For each of 8 crystals that contain lead, the workflow calculated the mean nearest-neighbour distance and Young's modulus with SevenNet-l3i5, using SevenNet 0.13.0. The results are collected in the following table.

```
crystal	mean nearest-neighbour distance (Å)	Young's modulus (GPa)
Pb4SeS3 (P2/c)	2.997	61.11
Cd2NiAuPb2 (F222)	2.890	31.50
Lu2Zn4CoPb4 (Pmm2)	2.866	47.67
Sc2Zn4CoPb4 (Pmm2)	2.836	40.86
Si5Sn2Pb (Pm)	2.526	65.83
Ba3HfPb2O9 (P4/mmm)	2.309	177.42
HfNbPb2O6 (R3m)	2.142	136.48
TiSnPb2O6 (Amm2)	2.043	74.16
```

- The two properties tend to move in opposite directions: where the Young's modulus is higher, the mean nearest-neighbour distance is usually smaller.
- The comparison between Pb4SeS3 and Sc2Zn4CoPb4 departs from this pattern, since Pb4SeS3 has the higher Young's modulus, 61.11 GPa against 40.86 GPa, while its mean nearest-neighbour distance is larger, 2.997 Å against 2.836 Å.
- The comparison of Ba3HfPb2O9 with TiSnPb2O6 gives another exception. Although the Young's modulus of Ba3HfPb2O9 is higher at 177.42 GPa, against 74.16 GPa for TiSnPb2O6, its mean nearest-neighbour distance of 2.309 Å is larger than the 2.043 Å found for TiSnPb2O6.
- Looking at the Young's modulus column, Ba3HfPb2O9 stands at the top with 177.42 GPa, whereas Cd2NiAuPb2, at 31.50 GPa, has the lowest Young's modulus of the table.
- If the crystals that contain oxygen are taken separately, their 3 values of Young's modulus average 129.35 GPa, whereas the others average 49.39 GPa.